Volume per atom and density of crystals of space group I4/m

Calculated volume per atom and density for 8 crystals of space group I4/m. Method PBEsol, program VASP.

| crystal | volume per atom (Å³) | density (g/cm³) |
|---|---|---|
| NiO2 | 10.4 | 4.8 |
| Sr2LiReO6 | 12.1 | 6.4 |
| Ca2NbSnO6 | 12.8 | 5.0 |
| CuPb2TeO6 | 12.9 | 9.0 |
| Ca2HfPbO6 | 13.3 | 7.0 |
| Sr2NbSnO6 | 13.7 | 5.9 |
| Sr2SnPbO6 | 14.0 | 7.1 |
| LuAu4 | 18.0 | 17.8 |

LuAu4 has the largest volume per atom in the table, 18.0 Å³. NiO2 has the smallest, 10.4 Å³. In most rows a higher density goes with a larger volume per atom. Counterexample: density of CuPb2TeO6 is higher than that of Sr2NbSnO6 (9.0 g/cm³, 5.9 g/cm³), yet the volume per atom of CuPb2TeO6 is smaller (12.9 Å³, 13.7 Å³). Density is the mean atomic mass divided by the volume per atom. With mass in u and volume in Å³, multiplying by 1.6605 gives g/cm³.